**Computed mean nearest-neighbour distance and formation energy for a set of crystals that contain zirconium**

The table below collects the calculated mean nearest-neighbour distance and formation energy of 9 crystals that contain zirconium, obtained with PBEsol in VASP 6.6.1. Mean atomic masses are taken from the formula rather than from the calculations.

| crystal | mean nearest-neighbour distance (Å) | formation energy (eV/atom) | mean atomic mass (u) |
|---|---|---|---|
| Zr6VTe2 (P-62m) | 2.82 | -0.4894 | 95 |
| ZrTi2MoN4 (P4/mmm) | 2.11 | -1.5003 | 42 |
| ScZr2InN4 (Cmmm) | 2.26 | -1.3830 | 50 |
| ZrTiTa2Co8 (P3m1) | 2.46 | -0.2920 | 81 |
| ZrHfMoSi6 (P2) | 2.58 | -0.5948 | 59 |
| CaZrSi2 (Amm2) | 2.62 | -0.6356 | 47 |
| BaSrZrNbO6 (Pmmm) | 2.20 | -3.1550 | 51 |
| ZrTa5NiGe2 (Amm2) | 2.61 | -0.3258 | 133 |
| ZrHf2MoO8 (P-42m) | 2.05 | -3.1278 | 56 |

Crystals with a higher formation energy mostly have a larger mean nearest-neighbour distance as well. One exception is ZrTiTa2Co8: its formation energy is higher than that of CaZrSi2 (-0.2920 eV/atom against -0.6356 eV/atom), yet its mean nearest-neighbour distance, 2.46 Å, is smaller than that of CaZrSi2, 2.62 Å. With -0.2920 eV/atom, ZrTiTa2Co8 has the highest formation energy in the table, and BaSrZrNbO6 has the lowest, at -3.1550 eV/atom.